# Lattice parameter a, formation energy, elastic constant C12 and maximum zone-centre phonon frequency without LO shift of crystals with the Heusler structure that contain germanium

I calculated the lattice parameter a, formation energy, elastic constant C12 and maximum zone-centre phonon frequency without LO shift of 7 crystals with the Heusler structure that contain germanium with PBEsol, using VASP 6.6.1, and the table lists the results.

| crystal | a (Å) | formation energy (eV/atom) | C12 (GPa) | max. phonon at Γ, no LO shift (cm⁻¹) |
|---|---|---|---|---|
| Cu2AgGe | 6.07 | 0.083 | 125 | 174.73 |
| Ni2AgGe | 5.88 | -0.056 | 171 | 226.38 |
| Co2NiGe | 5.59 | -0.146 | 220 | 269.77 |
| LiCu2Ge | 5.81 | -0.201 | 94 | 410.57 |
| MnCo2Ge | 5.65 | -0.280 | 183 | 277.04 |
| MgNi2Ge | 5.83 | -0.318 | 130 | 331.31 |
| Ac2ZnGe | 7.67 | -0.424 | 41 | 124.92 |

I see a general tendency for the lattice parameter a to be smaller in crystals whose elastic constant C12 is higher. The lattice parameter a of Ni2AgGe is larger than that of LiCu2Ge (5.88 Å against 5.81 Å), even though Ni2AgGe has the higher elastic constant C12 (171 GPa against 94 GPa).

I compared the 3 crystals that contain nickel with the remainder. Their mean elastic constant C12 is 174 GPa, that of the others 111 GPa. No crystal here exceeds the elastic constant C12 of Co2NiGe, which is 220 GPa, and none falls below that of Ac2ZnGe, which is 41 GPa.